Calculations with HSE06 in VASP 6.6.1 gave the maximum atomic spin moment and maximum gap near the Fermi level of the 9 point defects in crystals that contain titanium in this table. The structures had been relaxed beforehand with a different method, r2SCAN.

| crystal | crystal structure | defect | max. spin moment of an atom (μB) | max. gap near the Fermi level (eV) |
|---|---|---|---|---|
| BaTiO3 | P4mm | 12.5% Mg | 0.21 | 3.1 |
| Ti3SnO8 | Immm | 12.5% N | 0.59 | 2.0 |
| Ba3ZrTi2O9 | Amm2 | Ba vacancy (site 1 of 2), cell of 29 atoms | 0.35 | 3.2 |
| TiO2 | Pbcn | Ti vacancy, cell of 23 atoms | 0.74 | 1.3 |
| TiSiC2 | P3m1 | Al-doped, cell of 32 atoms | 0.14 | 1.2 |
| SrTiO3 | cubic perovskite | In-doped, cell of 40 atoms | 0.54 | 1.1 |
| Zr3TiO8 | I-42m | Zr vacancy (8-fold site), cell of 23 atoms | 0.69 | 2.3 |
| MgTiO3 | R-3 | 12.5% Nb | 0.15 | 4.7 |
| TiZnO3 | R3c | Bi-doped, cell of 40 atoms | 0.20 | 1.7 |

Of these, MgTiO3 with 12.5% Nb has the largest maximum gap near the Fermi level (4.7 eV) and In-doped SrTiO3 the smallest maximum gap near the Fermi level (1.1 eV). Sorting by maximum gap near the Fermi level does not sort the crystals by maximum atomic spin moment in any clear way.